Calculated electron affinity, ionisation energy and band gap across films with (110) faces

The table below lists electron affinity, ionisation energy and band gap for 12 films with (110) faces, all calculated with HSE06@PBE in GPAW. The crystal structures had been relaxed beforehand, using PBEsol.

\begin{tabular}{lrrrrr}
\hline
crystal & crystal structure & film & electron affinity (eV) & ionisation energy (eV) & band gap (eV) \\
\hline
PtI2(110) & P2\_1/c & 10.3 Å & 4.75 & 5.734 & 0.988 \\
In2Si2O7(110) & C2/m & 15.6 Å & 4.47 & 8.668 & 4.199 \\
MgCdS2(110) & P4/mmm & 15.9 Å & 4.26 & 5.405 & 1.143 \\
Si3GeC2(110) & C222\_1 & 9.1 Å & 3.99 & 4.939 & 0.954 \\
AlSb(110) & – & 9 Å, Sb at the surface & 3.90 & 5.148 & 1.246 \\
Cs2SnCl6(110) & Fm-3m & 7.3 Å & 3.90 & 8.216 & 4.318 \\
TaGaO4(110) & I4\_1/amd & 9.1 Å & 3.74 & 8.816 & 5.077 \\
CdTe(110) & zinc blende & 4.6 Å & 3.06 & 5.757 & 2.701 \\
MgO(110) & – & 10 Å, Mg at the surface & 2.30 & 5.976 & 3.679 \\
RbAuO(110) & I4/mmm & 7.0 Å & 1.46 & 4.358 & 2.897 \\
Cs2RbI3(110) & I4/mmm & 7.5 Å & 1.30 & 6.154 & 4.856 \\
Rb4HCl3(110) & P4/mmm & 16.1 Å & 0.79 & 4.641 & 3.849 \\
\hline
\end{tabular}

The largest band gap in the table belongs to TaGaO4(110) (5.077 eV), the smallest to Si3GeC2(110) (0.954 eV). As a rule, crystals with a larger band gap here also have a higher ionisation energy, though not every pair follows it.

The tendency does not hold for RbAuO(110) compared with PtI2(110). Although the band gap of RbAuO(110) is larger, at 2.897 eV against 0.988 eV, its ionisation energy of 4.358 eV is lower than the 5.734 eV of PtI2(110). The same thing happens with Rb4HCl3(110) and MgCdS2(110). Here Rb4HCl3(110) has the larger band gap, 3.849 eV against 1.143 eV, yet its ionisation energy is lower: 4.641 eV for Rb4HCl3(110) and 5.405 eV for MgCdS2(110). The 4 crystals that contain oxygen have a mean band gap of 3.963 eV, and the others one of 2.507 eV.